Calculations with PBE+D3 in VASP yield the minimum direct gap and electron affinity of the 13 films that contain silicon in the table. The geometries come from an earlier relaxation with PBE.

```
crystal,crystal structure,film,minimum direct gap (eV),electron affinity (eV)
MgSiO3(0001),R-3,9.2 Å,4.148,1.10
SiO2(100),P4_12_12,7.6 Å,5.457,2.55
SiC(110),zinc blende,"13.9 Å, H-capped",1.755,3.38
Si3N4(0001),P6_3/m,7.3 Å,1.846,3.91
SiGeSn2(001),C2/m,"7.5 Å, H-capped",0.783,4.11
Si2GeC(11-20),R3m,3.6 Å,1.070,4.13
Si4GeC3(010),Cm,8.1 Å,0.829,4.23
Si3C(11-20),R3m,3.4 Å,1.068,4.23
ZnSiN2(11-20),R3m,9.3 Å,1.129,4.27
Si3SnC4(11-20),P3m1,8.1 Å,0.332,4.66
SiGeN2O(010),Cm,6.0 Å,1.786,4.76
Si2PbC3(100),Imm2,9.8 Å,0.554,4.84
Si2GeN4(010),P2_1/m,4.5 Å,0.628,5.37
```

At the extremes of electron affinity stand Si2GeN4(010) with 5.37 eV and MgSiO3(0001) with 1.10 eV. The minimum direct gap and the electron affinity tend to move in opposite directions across the table.

An exception is SiGeN2O(010): its minimum direct gap is larger than that of SiGeSn2(001) (1.786 eV against 0.783 eV), yet its electron affinity is larger (4.76 eV against 4.11 eV). A mean electron affinity of 2.80 eV holds for the 3 crystals that contain oxygen, and one of 4.31 eV for the others.